**Calculated lattice parameter a and density of crystals of space group P-43m that contain antimony**

Listed here are 13 crystals of space group P-43m that contain antimony together with their lattice parameter a and density, as calculated in SevenNet at the SevenNet-l3i5 level. The mean atomic mass column is derived from the formula, not from the calculations.

| crystal | a (Å) | density (g/cm³) | mean atomic mass (u) |
|---|---|---|---|
| Y4NiPt3Sb4 | 6.56 | 8.73 | 123.88 |
| GaIn3Sb4 | 6.54 | 5.36 | 112.65 |
| Y4Ni3PtSb4 | 6.43 | 7.59 | 101.15 |
| Al3InSb4 | 6.33 | 4.48 | 85.35 |
| Ga3InSb4 | 6.30 | 5.38 | 101.38 |
| In4Sb3N | 6.27 | 5.64 | 104.82 |
| Al3GaSb4 | 6.22 | 4.40 | 79.71 |
| AlGa3Sb4 | 6.19 | 5.06 | 90.40 |
| Ga4Sb3As | 6.07 | 5.34 | 89.89 |
| Ga4Sb3P | 6.00 | 5.18 | 84.39 |
| Ga4SbAs3 | 5.86 | 5.15 | 78.18 |
| Ga4Sb3N | 5.73 | 5.80 | 82.27 |
| Cu3SbS4 | 5.55 | 4.29 | 55.08 |

In terms of lattice parameter a, Y4NiPt3Sb4 comes top with 6.56 Å and Cu3SbS4 bottom with 5.55 Å. Crystals with a larger lattice parameter a generally have a higher mean atomic mass as well, though not without exception. Y4Ni3PtSb4 does not follow this pattern: its lattice parameter a is larger than that of In4Sb3N (6.43 Å against 6.27 Å), yet its mean atomic mass is lower (101.15 u against 104.82 u). Another exception is Al3InSb4, whose lattice parameter a of 6.33 Å is larger than the 6.19 Å of AlGa3Sb4, while its mean atomic mass of 85.35 u is nonetheless lower than that of AlGa3Sb4, which is 90.40 u. Averaged over the 4 crystals that contain indium, the lattice parameter a is 6.36 Å, compared with 6.07 Å for the others. Along the series Ga4Sb3N 5.73 Å, Ga4Sb3P 6.00 Å, Ga4Sb3As 6.07 Å, in which one element is replaced by the next down its group, the lattice parameter a rises at each step.